Volume per atom and maximum atomic spin moment of crystals of space group Fd-3m

The volume per atom and maximum atomic spin moment in this table were calculated for 12 crystals of space group Fd-3m with PBEsol. The calculations were run in the unnamed code.

| crystal | volume per atom (Å³) | max. spin moment of an atom (μB) |
|---|---|---|
| Gd2Ti2O7 | 11.79 | 6.7 |
| Mn3O4 | 9.86 | 3.5 |
| Mn3Ni2Si | 12.10 | 3.2 |
| La2Mn2O7 | 12.04 | 2.5 |
| Lu2Mn2O7 | 10.56 | 2.4 |
| Mn2Sb2O7 | 11.18 | 2.4 |
| NbCrN2 | 9.49 | 1.9 |
| Co | 10.99 | 1.8 |
| Fe3N4 | 8.61 | 1.4 |
| Rh3O4 | 11.38 | 1.2 |
| NiPd | 12.73 | 0.8 |
| Cu3O4 | 9.84 | 0.5 |

No clear connection between the volume per atom and the maximum atomic spin moment can be seen among these crystals. With volumes per atom of 9.86 Å³ and 9.84 Å³, Mn3O4 and Cu3O4 are almost alike in this respect, yet their maximum atomic spin moments of 3.5 μB and 0.5 μB are clearly apart. Among these crystals, NiPd has the largest volume per atom, at 12.73 Å³, and Fe3N4 the smallest, at 8.61 Å³.